For 13 crystals that contain barium, the volume per atom and density were calculated at the PBE level using VASP 6.6.1. The results are collected in the following table. The mean atomic mass follows from the formula alone and is not computed.

| crystal | structure | mean atomic mass (u) | volume per atom (Å³) | density (g/cm³) |
|---|---|---|---|---|
| Ba3Rh | Cu3Au type | 128.72 | 37.99 | 5.6 |
| Ba4Nb | Pm-3m | 128.45 | 50.42 | 4.2 |
| Ba3Mo | Cu3Au type | 126.98 | 39.08 | 5.4 |
| Ba2AsTe | P-6m2 | 119.30 | 50.86 | 3.9 |
| Ba3CaNi | Pm-3m | 102.15 | 56.89 | 3.0 |
| Ba3AlB | Pm-3m | 89.96 | 40.05 | 3.7 |
| Ba3B2 | Immm | 86.72 | 37.44 | 3.8 |
| BaWF3 | cubic perovskite | 75.63 | 17.08 | 7.4 |
| BaSr2O2 | Fmmm | 68.91 | 38.37 | 3.0 |
| BaSc4 | Pm-3m | 63.43 | 33.36 | 3.2 |
| BaAl3 | Cu3Au type | 54.57 | 25.57 | 3.5 |
| BaLi2S2 | P-3m1 | 43.07 | 23.07 | 3.1 |
| BaCaF4 | R-3m | 42.23 | 17.28 | 4.1 |

As a rule, though not without exception, a crystal with a larger volume per atom also has a higher mean atomic mass. An exception: Ba3CaNi has a larger volume per atom than Ba3Rh (56.89 Å³ and 37.99 Å³), but the mean atomic mass of Ba3CaNi, 102.15 u, is lower than that of Ba3Rh, 128.72 u. Likewise, BaAl3 has a larger volume per atom than BaWF3, 25.57 Å³ against 17.08 Å³, while the mean atomic mass of BaAl3 is lower than that of BaWF3, 54.57 u against 75.63 u. Of all entries, Ba3CaNi has the largest volume per atom (56.89 Å³) and BaWF3 the smallest (17.08 Å³).